### Computed values of formation energy and maximum atomic spin moment: crystals of space group C2/m that contain platinum

Listed below are 11 crystals of space group C2/m that contain platinum with their formation energy and maximum atomic spin moment, as obtained from PBE calculations in VASP 6.6.1.

| crystal | formation energy (eV/atom) | max. spin moment of an atom (μB) |
|---|---|---|
| Al3CoNiPt | -0.7109 | 0.429 |
| VCrPt4 | -0.3809 | 1.765 |
| Fe4NiPtB6 | -0.2482 | 0.928 |
| ZnNi2Pt3 | -0.2355 | 0.624 |
| FePt3 | -0.1384 | 3.120 |
| Fe2CoNi3Pt2 | -0.1234 | 2.928 |
| Fe3Pt2 | -0.1056 | 2.869 |
| Fe3NiPt2 | -0.0879 | 2.817 |
| Fe2NiPt | -0.0797 | 2.769 |
| Ni3Pt | -0.0612 | 0.707 |
| Ni5Pt | -0.0432 | 0.696 |

The maximum atomic spin moment is largest for FePt3 (3.120 μB) and smallest for Al3CoNiPt (0.429 μB). Sorting the entries by formation energy does not bring the maximum atomic spin moment into any clear order. For the 6 entries that contain iron, the mean maximum atomic spin moment is 2.572 μB, compared with 0.844 μB for all other entries.